A table of crystals of space group R3 and their effective electron mass and band gap

This table covers 8 crystals of space group R3. Its columns show the effective electron mass and band gap. Each value is the result of a calculation with PBE, done in FLEUR. A separate method, PBEsol, was used earlier to relax the crystal structures.

```
crystal,electron mass (mₑ),band gap (eV)
Sc2AlInO6,0.51,3.877
Sc3BiO6,1.31,3.087
LuAl2InO6,0.37,3.045
Al2GaInS6,0.16,1.701
AlGa2InO6,0.25,2.728
ZrCdAu6Se6,0.22,0.476
Li2ZrMoO6,2.81,3.172
Mg2Zn3CdO6,0.22,1.311
```

Sc2AlInO6 has the largest band gap in the table, at 3.877 eV. ZrCdAu6Se6 has the smallest, at 0.476 eV. Crystals with a larger effective electron mass mostly have a larger band gap as well. The rule is not strict, though. ZrCdAu6Se6 and Al2GaInS6 go against the trend. The effective electron mass is 0.22 mₑ for ZrCdAu6Se6 and 0.16 mₑ for Al2GaInS6. But the band gap is 0.476 eV for ZrCdAu6Se6 and 1.701 eV for Al2GaInS6, so it is smaller for ZrCdAu6Se6.

Measured band gaps are usually larger than those from PBE. These are calculated results. They do not show whether all of the crystals can be made, and some of them exist only on paper.